Calculations with r2SCAN+D3(BJ) in the unnamed code give the maximum atomic spin moment and gap between filled and empty levels for each of the 16 point defects in crystals that contain oxygen in the table. The crystal structures were relaxed beforehand with r2SCAN.

```
crystal     crystal structure                                      defect  max. spin moment of an atom (μB)  gap between filled and empty levels (eV)
Cs3NbO8                 I-42m  Cs vacancy (8-fold site), cell of 47 atoms                             0.072                                     0.000
KNbO3                    P4mm                 K vacancy, cell of 29 atoms                             0.114                                     0.000
La2Si2O7               P2_1/m                  Cl-doped, cell of 44 atoms                             0.116                                     0.460
KBe2BO3F2                 R32                  Cl-doped, cell of 36 atoms                             0.122                                     2.379
MgSc2GeO6              P2_1/c                   F-doped, cell of 40 atoms                             0.125                                     0.898
Si3GeO8                    C2                  Ga-doped, cell of 48 atoms                             0.164                                     0.000
ZnSiO3                   Imm2                   P-doped, cell of 50 atoms                             0.292                                     1.065
SrTiO3                 I4/mcm                  As-doped, cell of 40 atoms                             0.392                                     0.000
CsBe2BO3F2                R32                   N-doped, cell of 36 atoms                             0.425                                     2.369
MgZnCdO3                 P3m1  Cd vacancy (site 1 of 2), cell of 35 atoms                             0.520                                     0.000
Zr2HfTiO8               I-42m                  Nb-doped, cell of 60 atoms                             0.531                                     1.075
GaCuW2O8                   P2                                     12.5% N                             0.649                                     1.022
Nb2Cu3O8                  P-1                   W-doped, cell of 26 atoms                             0.665                                     0.000
MgGa2O4                  Imma  Ga vacancy (4-fold site), cell of 27 atoms                             0.679                                     0.000
ScHfTaO6               P4_2nm                Ta vacancy, cell of 35 atoms                             1.099                                     0.699
ZrTi3O8                  Cmmm  Ti vacancy (site 2 of 2), cell of 23 atoms                             1.151                                     0.000
```

Of the crystals in the table, the Ti vacancy in ZrTi3O8 has the largest maximum atomic spin moment (1.151 μB) and the Cs vacancy in Cs3NbO8 has the smallest maximum atomic spin moment (0.072 μB). Sorting the crystals by maximum atomic spin moment leaves the gap between filled and empty levels without any clear order, so the two appear unrelated in this set. The 3 crystals that contain silicon have a mean maximum atomic spin moment of 0.191 μB. For the others, the mean is 0.503 μB.